UPET was used with PET-OMat-S to calculate the mean nearest-neighbour distance and formation energy of 12 crystals of three elements. The table gives the results.

```
crystal   structure  mean nearest-neighbour distance (Å)  formation energy (eV/atom)
SrAl3Ga        Cmme                                 2.80                      -0.276
Sc2GeSe4      I-4m2                                 2.69                      -1.187
Mg4Ni3Ag       Cmmm                                 2.68                      -0.160
Li6ICl5        Cmmm                                 2.54                      -1.813
MnNi2Ge     Heusler                                 2.50                      -0.239
CaPd2P2      I4/mmm                                 2.50                      -0.864
Mg3SeS2        P3m1                                 2.49                      -1.355
Hf2SnC     P6_3/mmc                                 2.48                      -0.814
Ga2TlP3       I-4m2                                 2.44                      -0.183
Zr5VC4        P-3m1                                 2.24                      -0.622
Ga3AlN4        C2/m                                 2.09                      -0.334
V3Cr2N5        C2/m                                 2.03                      -0.800
```

Mg4Ni3Ag has the highest formation energy in the table, at -0.160 eV/atom. Li6ICl5 has the lowest, at -1.813 eV/atom. The table shows no clear relation between the mean nearest-neighbour distance and the formation energy. 3 crystals in the table contain gallium. Their mean formation energy is -0.264 eV/atom. The others average -0.873 eV/atom.